For this sheet I ran PBEsol calculations in VASP 6.6.1 on 16 crystals of space group P3m1. The table gives the resulting density and volume per atom. I obtained the mean atomic mass from the formula of each crystal, not from the calculations.

| crystal | density (g/cm³) | volume per atom (Å³) | mean atomic mass (u) |
|---|---|---|---|
| ScAl7N8 | 3.3 | 10.88 | 21.62 |
| BaAlGeH | 4.7 | 20.84 | 59.49 |
| Au2SnO3 | 11.5 | 13.48 | 93.44 |
| PtTeSe | 10.2 | 21.80 | 133.88 |
| BaInGe | 5.9 | 30.71 | 108.26 |
| MgSnSb2 | 4.7 | 34.41 | 96.63 |
| TiSeS | 4.5 | 19.71 | 52.97 |
| MgPb2S3 | 5.0 | 29.35 | 89.15 |
| Ga2AsN | 5.7 | 16.69 | 57.09 |
| CaBeBC | 2.5 | 11.88 | 17.98 |
| AlIn7N8 | 6.6 | 14.76 | 58.92 |
| GaN | 6.1 | 11.37 | 41.87 |
| KSi2Sb3 | 3.9 | 32.80 | 76.76 |
| Ge2SnO3 | 5.7 | 15.26 | 51.99 |
| GaP | 4.2 | 20.12 | 50.35 |
| SrGe2Se3 | 4.4 | 29.77 | 78.30 |

In this table MgSnSb2 has the largest volume per atom, 34.41 Å³, and ScAl7N8 the smallest, 10.88 Å³. In most cases, the crystal with the higher mean atomic mass also has the larger volume per atom. I note an exception in Au2SnO3 and GaP: Au2SnO3 has the higher mean atomic mass (93.44 u, against 50.35 u for GaP), while its volume per atom of 13.48 Å³ is smaller than the 20.12 Å³ of GaP. Comparing PtTeSe with KSi2Sb3 gives another exception: although PtTeSe has the higher mean atomic mass, 133.88 u against 76.76 u, its volume per atom (21.80 Å³) is smaller than that of KSi2Sb3 (32.80 Å³). Of the crystals in the table, 4 contain nitrogen. Their mean volume per atom is 13.43 Å³, against 23.34 Å³ for the remaining ones.